Calculated with BLYP+D3 in SIESTA: band gaps of 6 crystals that contain germanium. Geometries were taken from PBE relaxations done before these calculations. Mean atomic masses come from the formulas, not from the calculations.

| crystal | structure | band gap (eV) | mean atomic mass (u) |
|---|---|---|---|
| SiGe5N8 | Pm | 2.23 | 35.95 |
| Ge3N4 | P6_3/m | 1.85 | 39.13 |
| GeSn3O8 | Immm | 0.36 | 46.40 |
| GeSn3O8 | Cmmm | 0.31 | 46.40 |
| GeSn3O8 | Pmm2 | 0.27 | 46.40 |
| GeSn3O8 | Pmmm | 0.18 | 46.40 |

2.23 eV for SiGe5N8 is the largest band gap listed. The smallest is 0.18 eV, for GeSn3O8 (Pmmm). The table shows a tendency: a higher mean atomic mass goes mostly with a smaller band gap.